## Calculated maximum zone-centre phonon frequency without LO shift and lattice parameter c of crystals of space group R3m that contain iodine

The table lists the maximum zone-centre phonon frequency without LO shift and lattice parameter c of 8 crystals of space group R3m that contain iodine, calculated with PBE+D3(BJ) in GPAW.

| crystal | max. phonon at Γ, no LO shift (cm⁻¹) | c (Å) |
|---|---|---|
| Zn2AsI | 263 | 21.371 |
| Mg2AsI | 350 | 21.886 |
| LuTlPI | 261 | 25.403 |
| NiICl | 223 | 18.037 |
| Hg2AsI | 189 | 22.926 |
| Cd2PI | 299 | 22.595 |
| ZnCdAsI | 257 | 21.364 |
| Mg2PI | 413 | 21.925 |

Mg2PI has the highest maximum zone-centre phonon frequency without LO shift in the table, 413 cm⁻¹, and Hg2AsI the lowest, 189 cm⁻¹. There is no clear relation between the maximum zone-centre phonon frequency without LO shift and the lattice parameter c of these crystals. Of the crystals, 3 contain phosphorus. Their mean maximum zone-centre phonon frequency without LO shift is 324 cm⁻¹, against 256 cm⁻¹ for the others.